**Crystals of space group R3m that contain phosphorus: calculated bulk modulus, band gap and volume per atom**

The table lists the bulk modulus, band gap and volume per atom of 12 crystals of space group R3m that contain phosphorus, calculated with PBEsol in CP2K.

```
crystal    bulk modulus (GPa)  band gap (eV)  volume per atom (Å³)
AlInBiP                 50.66            0.0                  29.1
Al2BiP                  55.70            0.0                  26.3
GaTlAsP                 59.62            0.0                  25.3
GeSnPCl                 47.61            0.0                  23.5
SnPbPCl                 42.82            0.0                  27.3
In2Ni3PBr               85.74            0.0                  16.5
B2PN                   217.44            0.2                   8.8
GaBAsP                 100.41            0.6                  17.1
K4CdAsP                 15.99            0.7                  36.9
BaSnPCl                 24.84            1.2                  31.3
SrSnPCl                 23.86            1.2                  29.0
KPO3                    14.98            3.0                  17.2
```

Crystals with a higher bulk modulus generally have a smaller volume per atom, though not without exception. AlInBiP does not follow this pattern: its bulk modulus is higher than that of KPO3 (50.66 GPa against 14.98 GPa), yet its volume per atom is larger (29.1 Å³ against 17.2 Å³).